For 11 arsenic-doped crystals that contain sulfur, the substitution energy, change in volume per atom and distance to the site's neighbours were calculated with MACE-MPA-0+D3(BJ) using MACE 0.3.16, and the results are collected in the table.

```
crystal	crystal structure	defect	substitution energy (eV)	change in volume (%)	mean distance to neighbours (Å)
Zr2HfSeS5	P3m1	As-doped, cell of 36 atoms	1.931	-0.156	2.7313
ZrHf2S6	P-3m1	As-doped, cell of 36 atoms	2.355	0.345	2.7220
SbSI	Pnma	As-doped, cell of 24 atoms	1.415	0.779	2.7200
Cd5TeSeS3	R3m	As-doped, cell of 40 atoms	0.807	-0.914	2.5734
Cd3TeSeS	Cm	As-doped, cell of 24 atoms	0.867	-1.397	2.5709
MoTeS	P-3m1	As-doped, cell of 24 atoms	1.300	-0.940	2.5628
WMoSe2S2	P-6m2	As-doped, cell of 24 atoms	1.732	0.578	2.5465
Mo2Se3S	P3m1	As-doped, cell of 24 atoms	1.240	-0.740	2.5395
ZrTiSe2S2	P3m1	As-doped, cell of 24 atoms	1.819	0.183	2.5284
ZnCdSeS	Pmm2	As-doped, cell of 32 atoms	1.776	0.898	2.4785
GaIn3Se3S	P3m1	As-doped, cell of 32 atoms	1.375	-0.598	2.4665
```

- Of the crystals in the table, As-doped ZrHf2S6 had the highest substitution energy, at 2.355 eV, and As-doped Cd5TeSeS3 the lowest substitution energy, at 0.807 eV.
- The change in volume per atom and the substitution energy mostly rose together: crystals with a larger change in volume per atom generally showed a higher substitution energy.
- The tendency did not hold for As-doped SbSI and As-doped Zr2HfSeS5. Although the change in volume per atom of As-doped SbSI was larger (0.779 %, compared with -0.156 %), its substitution energy came out lower (1.415 eV, compared with 1.931 eV).
- Among the crystals in the table, 3 contain zirconium. Their mean substitution energy came to 2.035 eV, while the remaining crystals averaged 1.314 eV.

The defect energies were for neutral defects, with atoms added or removed by exchange with the pure elements.